The table lists 20 films with (010) faces with their work function and density of states near the Fermi level. I calculated all values with LDA in SIESTA 5.4.2. Structures had been relaxed with PBEsol prior to these runs.

```
crystal           crystal structure    film  work function (eV)  DOS within 0.2 eV of the Fermi level (states/eV per atom)
ZrHf2Ti2N5(010)                Imm2   6.6 Å               2.613                                                       0.37
Hf2CN(010)                     Pmmn   6.8 Å               3.025                                                       0.21
TaCrN2(010)                      Cm   4.1 Å               3.732                                                       0.78
TaNbVC3(010)                   Imm2   8.7 Å               3.994                                                       0.45
HfTiGe2(010)                   Amm2   5.7 Å               4.074                                                       0.88
TiAl6Ni(010)                   C2/m   7.8 Å               4.154                                                       0.66
TiAl2(010)                     Cmmm  18.1 Å               4.165                                                       0.46
NbMn(010)                      Cmmm   6.7 Å               4.224                                                       1.25
Nb2AsP(010)                    Imm2   5.1 Å               4.409                                                       0.90
RhIr3(010)                     C2/m   6.8 Å               4.616                                                       1.56
WMo(010)                       Cmmm  13.4 Å               4.648                                                       0.70
W2Mo(010)                      Fmmm   8.9 Å               4.748                                                       0.85
Ga(010)                        Cmce  19.1 Å               4.748                                                       0.44
NiGe(010)                      Pnma   8.6 Å               4.763                                                       0.51
NiPtSi2(010)                 Pmc2_1  17.4 Å               4.775                                                       0.42
Ni2Pd3PtSi3(010)               Amm2  10.6 Å               4.815                                                       0.32
PtGe(010)                      Pnma   5.5 Å               4.912                                                       0.46
Pd3P(010)                      Pnma   7.4 Å               4.914                                                       0.40
AgAuPt2(010)                   C2/m   7.0 Å               5.062                                                       0.75
PtSi(010)                      Pnma   3.6 Å               5.139                                                       0.64
```

The density of states near the Fermi level is highest for RhIr3(010) and lowest for Hf2CN(010), at 1.56 states/eV per atom and 0.21 states/eV per atom respectively. In this table, the density of states near the Fermi level and the work function show no clear relation.